## Table of defect formation energy and gap between filled and empty levels for point defects in crystals that contain tin

The table below gives the defect formation energy and gap between filled and empty levels for 13 point defects in crystals that contain tin, all of them calculated with PBE in VASP.

```
crystal      crystal structure                                                      defect  defect formation energy (eV)  gap between filled and empty levels (eV)
Ge5SnN8                  F-43m  Ge-on-N antisite (next to 3 Ge and 1 Sn), cell of 28 atoms                           6.4                                     0.000
ZnSn2O3                      –                  Sn-on-Zn antisite, sheet, cell of 36 atoms                          −0.1                                     2.420
Si3Ge3Sn2                   Cm                  Si vacancy (site 3 of 3), cell of 31 atoms                           1.8                                     0.000
HfSi2SnO8                I-4m2                  Si vacancy (site 1 of 2), cell of 35 atoms                          14.7                                     0.000
SnPbTe2                   C2/m                                Pb vacancy, cell of 31 atoms                           1.2                                     0.000
MgZnSn2O6                   R3                         Sn-on-Zn antisite, cell of 40 atoms                           1.7                                     0.777
SnSiO4                I4_1/amd                         Si-on-Sn antisite, cell of 36 atoms                           0.0                                     1.505
Ge2Sn                    P-6m2                           Ge interstitial, cell of 37 atoms                           1.7                                     0.000
Si3Ge4Sn                  Amm2                            H interstitial, cell of 33 atoms                           1.2                                     0.000
Si14GeSn                  Amm2                  Si vacancy (site 1 of 7), cell of 31 atoms                           2.5                                     0.000
Cd2Sn3O8                  C2/m                         Sn-on-Cd antisite, cell of 26 atoms                           0.3                                     0.753
Sn3N4                   P6_3/m                           Cu interstitial, cell of 29 atoms                           1.2                                     0.000
SnPb3TeSe2S               Pmmm                          Pb-on-S antisite, cell of 32 atoms                           2.7                                     0.000
```

As a rule, though not without exception, a crystal with a higher defect formation energy has a smaller gap between filled and empty levels here. The trend breaks down for the Sn-on-Zn antisite in MgZnSn2O6 relative to the Pb vacancy in SnPbTe2. Its defect formation energy is higher, at 1.7 eV against 1.2 eV, but its gap between filled and empty levels is larger, at 0.777 eV against 0.000 eV. I find the highest defect formation energy for the Si vacancy in HfSi2SnO8 (14.7 eV) and the lowest defect formation energy for the Sn-on-Zn antisite in ZnSn2O3 (−0.1 eV).